Calculated volume per atom and density across crystals of two elements

We run VASP with PBE+SOC on 8 crystals of two elements and report their calculated volume per atom and density in the table. The formula alone fixes the mean atomic mass, so the calculations do not affect it.

<table>
<tr><th>crystal</th><th>structure</th><th>mean atomic mass (u)</th><th>volume per atom (Å³)</th><th>density (g/cm³)</th></tr>
<tr><td>GaP</td><td>rock salt</td><td>50</td><td>17.2</td><td>4.9</td></tr>
<tr><td>KBr</td><td>rock salt</td><td>60</td><td>37.6</td><td>2.6</td></tr>
<tr><td>NbP</td><td>I4_1md</td><td>62</td><td>16.0</td><td>6.4</td></tr>
<tr><td>HfB2</td><td>P6/mmm</td><td>67</td><td>9.9</td><td>11.1</td></tr>
<tr><td>InF</td><td>zinc blende</td><td>67</td><td>27.1</td><td>4.1</td></tr>
<tr><td>TiPd</td><td>P4/mmm</td><td>77</td><td>15.6</td><td>8.2</td></tr>
<tr><td>ScTe2</td><td>fluorite</td><td>100</td><td>30.1</td><td>5.5</td></tr>
<tr><td>CdTe</td><td>rock salt</td><td>120</td><td>28.8</td><td>6.9</td></tr>
</table>

Crystals with a higher density mostly have a smaller volume per atom. ScTe2 and InF run against this tendency: ScTe2 has the higher density of the two (5.5 g/cm³ against 4.1 g/cm³), yet its volume per atom, 30.1 Å³, is larger than that of InF, 27.1 Å³.

With a mean atomic mass of 100 u against 67 u, the atoms of ScTe2 are heavier than those of InF. This outweighs the larger volume per atom of ScTe2 and makes it the denser crystal. At 11.1 g/cm³, the density of HfB2 exceeds that of every other crystal here, and at 2.6 g/cm³, the density of KBr falls below all the rest.